**Calculated maximum gap near the Fermi level and distance to the site's neighbours of point defects in crystals that contain silicon**

The table lists the maximum gap near the Fermi level and distance to the site's neighbours of 11 point defects in crystals that contain silicon. All values come from calculations with PBEsol in the unnamed plane-wave code.

| crystal | crystal structure | defect | max. gap near the Fermi level (eV) | mean distance to neighbours (Å) |
|---|---|---|---|---|
| Si2CO6 | C2 | 25% B | 6.03 | 1.45 |
| Si3N4 | P6_3/m | 8.33% Nb | 2.24 | 1.96 |
| ZnSiP2 | I-42d | 25% Sn | 1.19 | 2.48 |
| TiSiC2 | R3m | Zr-doped, −1% biaxial strain in the (0001) plane, cell of 64 atoms | 1.15 | 2.12 |
| Si3SnC4 | P3m1 | 8.33% In, −1.5% biaxial strain in the (0001) plane | 0.91 | 2.12 |
| Si4SnC5 | Cm | Al-doped, cell of 50 atoms | 0.88 | 2.02 |
| Si7Ge | Pmm2 | P-doped, cell of 32 atoms | 0.35 | 2.33 |
| Si9Ge5 | R3m | Bi-doped, cell of 42 atoms | 0.28 | 2.69 |
| BaCuSi2P3 | P2_1/m | Na-doped, cell of 42 atoms | 0.24 | 3.29 |
| Si9Ge | R3m | Al-doped, cell of 40 atoms | 0.22 | 2.42 |
| SiGe4 | R-3m | P-doped, cell of 70 atoms | 0.20 | 2.42 |

Crystals with a larger maximum gap near the Fermi level tend to have a smaller distance to the site's neighbours, though not in every case. One exception involves ZnSiP2 with 25% Sn and Al-doped Si4SnC5. The maximum gap near the Fermi level of ZnSiP2 with 25% Sn (1.19 eV) exceeds that of Al-doped Si4SnC5 (0.88 eV), while its distance to the site's neighbours (2.48 Å) is larger than that of Al-doped Si4SnC5 (2.02 Å).

At 6.03 eV, the maximum gap near the Fermi level of Si2CO6 with 25% B is the largest in the table. The smallest maximum gap near the Fermi level belongs to P-doped SiGe4, with 0.20 eV. A mean maximum gap near the Fermi level of 2.24 eV holds for the 4 crystals that contain carbon, against 0.67 eV for the rest.